I've put the work function and density of states near the Fermi level of 13 films with (001) faces into the table below. The figures come from HSE06 calculations run in the unnamed plane-wave code. The crystal structures themselves come from an earlier relaxation with PBEsol.

```
crystal         crystal structure                     film  work function (eV)  DOS within 0.2 eV of the Fermi level (states/eV per atom)
Sn4S5(001)                   I4/m                    5.5 Å               4.725                                                        0.3
InAu3BiSb(001)             P2_1/m                    8.8 Å               4.376                                                        0.3
V8Ag5Pd5(001)                   –   7 Å, Ag at the surface               4.176                                                        0.4
NbWSi(001)                      –  10 Å, Si at the surface               4.732                                                        0.5
ZrTiCo(001)                     –  10 Å, Zr at the surface               3.794                                                        0.5
TaNbW(001)                      –  10 Å, Ta at the surface               4.093                                                        0.5
V4Pd5(001)                      –   7 Å, Pd at the surface               4.249                                                        0.5
AlPd16Si(001)                   –   8 Å, Si at the surface               5.018                                                        0.6
AlInPd16(001)                   –   8 Å, In at the surface               4.985                                                        0.7
AlPd8(001)                      –   8 Å, Al at the surface               4.968                                                        0.7
AlGaPd16(001)                   –   8 Å, Ga at the surface               5.014                                                        0.7
Nb2W(001)                       –  10 Å, Nb at the surface               3.933                                                        0.8
NbWMo(001)                      –  10 Å, Mo at the surface               3.662                                                        1.2
```

The work function is largest for AlPd16Si(001), at 5.018 eV, and smallest for NbWMo(001), at 3.662 eV. There is no obvious link between the density of states near the Fermi level and the work function here. If you take the 4 crystals that contain aluminium, their mean work function comes to 4.996 eV, against 4.193 eV for the remainder.